Calculations with PBE in CP2K provide the distance to the site's neighbours and change in volume per atom of 11 point defects in crystals that contain silicon, which are given in the table below.

```
crystal	crystal structure	defect	mean distance to neighbours (Å)	change in volume (%)
NiPtSi2	Pmn2_1	12.5% In	2.72	4.2
WMo2Si6	C222	4.17% Al	2.65	0.4
W2MoSi6	C222	Ta-doped, cell of 36 atoms	2.64	0.6
Si3Ge4Sn	Pmm2	6.25% As	2.59	0.8
SiGe3	R3m	Al-doped, cell of 28 atoms	2.48	0.2
Si9Ge7	P3m1	14.3% As	2.47	0.9
SiGe	wurtzite	P-doped, cell of 48 atoms	2.37	-0.6
Ti2Si3C5	R3m	25% In	2.20	2.5
SiGe5	I-4m2	B-doped, cell of 30 atoms	2.16	-2.8
MoSi4C5	R3m	20% N	2.11	4.3
Si3C	C2/m	12.5% B	1.69	0.2
```

The distance to the site's neighbours is largest for NiPtSi2 with 12.5% In, at 2.72 Å, and smallest for Si3C with 12.5% B, at 1.69 Å. Sorting the crystals by distance to the site's neighbours gives no recognizable order in the change in volume per atom. Separating the 3 crystals that contain carbon from the others gives mean distances to the site's neighbours of 2.00 Å and 2.51 Å, respectively.